## Calculated band gaps of crystals that contain germanium

Using the unnamed code with HSE06, the band gaps were calculated for 8 crystals that contain germanium, and the results are collected below. All calculations start from geometries previously relaxed with PBE. Unlike the other columns, the mean atomic mass is determined by the formula alone.

| crystal | band gap (eV) | mean atomic mass (u) |
|---|---|---|
| Si3Ge3N8 (Cc) | 4.603 | 29.6 |
| Mg2ZnGeO4 (R3m) | 2.637 | 31.3 |
| GeSn2N4 (R3m) | 1.145 | 52.3 |
| ZrTiGe2O6 (Pmm2) | 2.654 | 38.0 |
| Sc2GeTe2S2 (Imm2) | 0.793 | 68.8 |
| Ge3Sn3N8 (Cc) | 2.229 | 49.0 |
| ZnGeSb2 (R3m) | 0.000 | 95.4 |
| SiGe2SnO8 (Pmmm) | 3.086 | 35.0 |

In terms of band gap, Si3Ge3N8 (4.603 eV) and ZnGeSb2 (0.000 eV) mark the two ends of the range. A larger band gap is, for the most part, accompanied by a lower mean atomic mass. ZrTiGe2O6 and Mg2ZnGeO4 run against this tendency. The band gap of ZrTiGe2O6 is larger (2.654 eV against 2.637 eV), yet its mean atomic mass is higher (38.0 u against 31.3 u). These results do not indicate whether each crystal can actually be prepared. Some of the crystals exist only in calculations.